**Calculated linear thermal expansion coefficient at 300 K and mean nearest-neighbour distance of crystals that contain selenium**

For 11 crystals that contain selenium, the table gives linear thermal expansion coefficient at 300 K and mean nearest-neighbour distance as calculated with PBEsol in Quantum ESPRESSO. The mean atomic mass follows directly from each formula.

\begin{tabular}{lrrr}
\hline
crystal & mean atomic mass (u) & linear thermal expansion at 300 K (×10⁻⁶/K) & mean nearest-neighbour distance (Å) \\
\hline
GaCuSe2 (I-42d) & 72.80 & 8 & 2.3918 \\
ZnBe3Se4 (P-43m) & 51.04 & 7 & 2.2614 \\
Be2TeSe (P-4m2) & 56.15 & 7 & 2.2962 \\
ZnCdSe2 (P3m1) & 83.93 & 6 & 2.4924 \\
BaSe (rock salt) & 108.15 & 14 & 3.2790 \\
KNaSe (half-Heusler) & 47.02 & 30 & 3.1359 \\
LaYSe2 (P4/mmm) & 96.44 & 12 & 2.9335 \\
ZnCdSe2 (P-4m2) & 83.93 & 6 & 2.4995 \\
Ba2SeS (P4/mmm) & 96.42 & 14 & 3.2271 \\
Ba2TeSe (P4/mmm) & 120.31 & 16 & 3.3842 \\
CaPbSe2 (P4/mmm) & 101.31 & 16 & 2.9966 \\
\hline
\end{tabular}

The mean linear thermal expansion coefficient at 300 K is 6 ×10⁻⁶/K among the 3 crystals that contain zinc and 15 ×10⁻⁶/K among the rest. Crystals with a larger linear thermal expansion coefficient at 300 K mostly have a larger mean nearest-neighbour distance as well. One exception is GaCuSe2. Its linear thermal expansion coefficient at 300 K is larger than that of ZnCdSe2 (P-4m2), 8 ×10⁻⁶/K against 6 ×10⁻⁶/K, but its mean nearest-neighbour distance is smaller, 2.3918 Å against 2.4995 Å. The tendency also fails for ZnBe3Se4 and ZnCdSe2 (P3m1): with 7 ×10⁻⁶/K against 6 ×10⁻⁶/K, ZnBe3Se4 has a larger linear thermal expansion coefficient at 300 K, while its mean nearest-neighbour distance of 2.2614 Å is smaller than ZnCdSe2 (P3m1)'s 2.4924 Å.